## Crystals of space group P31m: calculated band gaps

The table lists the band gaps of 7 crystals of space group P31m, calculated with PBEsol in PySCF. The mean atomic mass follows from the chemical formula alone.

| crystal | mean atomic mass (u) | band gap (eV) |
|---|---|---|
| Al5GaN6 | 24 | 3.8 |
| SiGe5C6 | 39 | 2.4 |
| Si5GeC6 | 24 | 2.2 |
| Si5SnC6 | 28 | 2.3 |
| Si2GeSn | 62 | 0.2 |
| Cd6Te5S | 112 | 0.6 |
| SiSn5C6 | 58 | 2.1 |

Crystals with a larger band gap tend to have a lower mean atomic mass. An exception appears when SiGe5C6 is compared with Si5GeC6. With a band gap of 2.4 eV against 2.2 eV, SiGe5C6 has the larger band gap, while its mean atomic mass (39 u) is higher than that of Si5GeC6 (24 u). Of all entries, Al5GaN6 has the largest band gap (3.8 eV) and Si2GeSn the smallest band gap (0.2 eV).